## Young's modulus and Debye temperature of crystals that contain tantalum

Below are the Young's modulus and Debye temperature for 17 crystals that contain tantalum. All values come from MACE-MPA-0 calculations that I ran in MACE.

```
crystal,structure,Young's modulus (GPa),elastic Debye temperature (K)
TiTaNbC3,P3m1,503.98,705.3
Ta2Nb3C5,Immm,497.31,644.7
TaMo3N4,P-6m2,470.96,632.5
TaNb4N5,P-6m2,459.33,645.5
Ta5NbAs2P4,Cm,311.21,442.1
Hf2TiTaN4,P2/m,302.04,460.2
CsLiTa2O6,Fm-3m,272.92,534.9
TaPt2Mo,Pmm2,258.31,313.1
TaIrO4,P2_1/c,245.43,430.7
TaNbMo2,P2/m,212.96,341.4
Ti2TaNbCo8,R3m,195.25,403.0
TaNbAl4,Imma,180.25,427.8
LaYTa2O8,P2,149.94,390.3
Ca2ScTaO6,Pmm2,125.70,437.6
ZrTa8Nb,P-1,69.04,164.5
TaInSeS,Pmc2_1,54.37,197.0
TaAu3S4,P-43m,21.41,117.9
```

Sorting the table by Young's modulus puts most crystals in a similar order by Debye temperature, so a higher Young's modulus usually means a higher Debye temperature. I find that TaPt2Mo and Ca2ScTaO6 break the tendency. TaPt2Mo has the higher Young's modulus (258.31 GPa to 125.70 GPa), while its Debye temperature, 313.1 K, is lower than that of Ca2ScTaO6, 437.6 K. Crystals that contain nitrogen (3 of them) average 579.4 K in Debye temperature, while the remaining ones average 396.4 K.

I cannot judge from these calculations whether each of these crystals can be made. Some exist only as calculated structures on paper.